For each of 18 crystals of space group Cm, the density and minimum direct gap were calculated with r2SCAN in VASP 6.6.1 and entered in the table below.

```json
[
  {"crystal": "HgCdSe2", "density (g/cm³)": 6.67, "minimum direct gap (eV)": 0.165},
  {"crystal": "Si7Sn9", "density (g/cm³)": 4.66, "minimum direct gap (eV)": 0.168},
  {"crystal": "Zr2Ti2SeS7", "density (g/cm³)": 3.63, "minimum direct gap (eV)": 0.260},
  {"crystal": "Al3In2As4N", "density (g/cm³)": 4.71, "minimum direct gap (eV)": 0.293},
  {"crystal": "Ta2Nb4Se15", "density (g/cm³)": 5.64, "minimum direct gap (eV)": 0.445},
  {"crystal": "Ge2SnS3", "density (g/cm³)": 4.34, "minimum direct gap (eV)": 0.538},
  {"crystal": "Ge2Sn2Te3Se", "density (g/cm³)": 5.96, "minimum direct gap (eV)": 0.608},
  {"crystal": "ScAl2B5P8", "density (g/cm³)": 2.78, "minimum direct gap (eV)": 0.621},
  {"crystal": "HfSnS3O", "density (g/cm³)": 5.43, "minimum direct gap (eV)": 0.800},
  {"crystal": "Ge5Te4S", "density (g/cm³)": 5.64, "minimum direct gap (eV)": 0.811},
  {"crystal": "Cd5HgS6", "density (g/cm³)": 5.17, "minimum direct gap (eV)": 1.190},
  {"crystal": "ZnCd2Se2S", "density (g/cm³)": 5.20, "minimum direct gap (eV)": 1.284},
  {"crystal": "AlIn5P6", "density (g/cm³)": 4.40, "minimum direct gap (eV)": 1.390},
  {"crystal": "Cd5PbSe4S2", "density (g/cm³)": 5.46, "minimum direct gap (eV)": 1.723},
  {"crystal": "MgCd5SeS5", "density (g/cm³)": 4.48, "minimum direct gap (eV)": 1.742},
  {"crystal": "Ta3NbO10", "density (g/cm³)": 6.81, "minimum direct gap (eV)": 2.360},
  {"crystal": "ZrHf2Pb3O9", "density (g/cm³)": 9.33, "minimum direct gap (eV)": 3.508},
  {"crystal": "MgZrO3", "density (g/cm³)": 4.50, "minimum direct gap (eV)": 3.554}
]
```

No clear relation between the density and the minimum direct gap appears in this table.